In the table, calculated values of the work function and density of states near the Fermi level are given for 11 films that contain indium. The calculations were performed with VASP at the PBE level.

```json
[
  {"crystal": "La3ScIn2(10-10)", "crystal structure": "P-3m1", "film": "4.8 Å", "work function (eV)": 3.026, "DOS within 0.2 eV of the Fermi level (states/eV per atom)": 1.55},
  {"crystal": "Al3In2(111)", "crystal structure": "–", "film": "12 Å, In at the surface", "work function (eV)": 3.616, "DOS within 0.2 eV of the Fermi level (states/eV per atom)": 0.47},
  {"crystal": "Mg3ZnIn2(010)", "crystal structure": "P-62m", "film": "19.9 Å", "work function (eV)": 3.654, "DOS within 0.2 eV of the Fermi level (states/eV per atom)": 0.40},
  {"crystal": "InSn2(001)", "crystal structure": "P2_1", "film": "9.0 Å", "work function (eV)": 3.857, "DOS within 0.2 eV of the Fermi level (states/eV per atom)": 0.45},
  {"crystal": "Al6GaIn(100)", "crystal structure": "–", "film": "13 Å, In at the surface", "work function (eV)": 3.917, "DOS within 0.2 eV of the Fermi level (states/eV per atom)": 0.42},
  {"crystal": "In2Ag(10-11)", "crystal structure": "P-3m1", "film": "5.4 Å", "work function (eV)": 4.028, "DOS within 0.2 eV of the Fermi level (states/eV per atom)": 0.52},
  {"crystal": "In3Sn2(0001)", "crystal structure": "–", "film": "14 Å, Sn at the surface", "work function (eV)": 4.080, "DOS within 0.2 eV of the Fermi level (states/eV per atom)": 0.55},
  {"crystal": "In2Au(110)", "crystal structure": "antifluorite", "film": "11.8 Å", "work function (eV)": 4.179, "DOS within 0.2 eV of the Fermi level (states/eV per atom)": 0.42},
  {"crystal": "Ta2Al3In3(100)", "crystal structure": "–", "film": "8 Å, In at the surface", "work function (eV)": 4.219, "DOS within 0.2 eV of the Fermi level (states/eV per atom)": 0.65},
  {"crystal": "In2Ni3Sb2(001)", "crystal structure": "C2/m", "film": "15.4 Å", "work function (eV)": 4.392, "DOS within 0.2 eV of the Fermi level (states/eV per atom)": 0.58},
  {"crystal": "InNiCu(11-20)", "crystal structure": "P3m1", "film": "8.4 Å", "work function (eV)": 4.431, "DOS within 0.2 eV of the Fermi level (states/eV per atom)": 0.53}
]
```

For the crystals listed, the density of states near the Fermi level does not follow the work function in any evident way. Among the crystals listed, the density of states near the Fermi level is highest for La3ScIn2(10-10), at 1.55 states/eV per atom, and lowest for Mg3ZnIn2(010), at 0.40 states/eV per atom.